The following table contains calculated values: the density and maximum atomic spin moment of 9 crystals that contain thallium, obtained with PBE in VASP 6.6.1.

```
crystal	structure	density (g/cm³)	max. spin moment of an atom (μB)
Mn3Zn2Tl	P4/mmm	8.7	3.503
Nd3Tl	Cu3Au type	8.5	3.313
MnTlNi2	Heusler	10.8	3.660
NaEuTl2	P4/mmm	8.2	6.609
KTl2MoF6	Fm-3m	5.6	2.529
Cs2TlNiF6	Fm-3m	5.6	0.956
ErTlTeSe	R3m	7.5	2.637
MnTlO3	R3c	8.8	3.300
Cs2VTlF6	Fm-3m	5.1	1.854
```

- MnTlNi2 shows the highest density in the table (10.8 g/cm³), while the lowest belongs to Cs2VTlF6 (5.1 g/cm³).
- On the whole, the crystals with the larger maximum atomic spin moment are also those with the higher density.
- Compare NaEuTl2 with MnTlO3. The maximum atomic spin moment is larger for NaEuTl2 (6.609 μB, against 3.300 μB), while the density of NaEuTl2 is lower (8.2 g/cm³, against 8.8 g/cm³).
- Of the crystals in the table, 3 contain fluorine. Their mean density is 5.4 g/cm³, and that of the others 8.8 g/cm³.

Calculations of this kind do not show whether all of these crystals can be made, and some of them exist only on paper.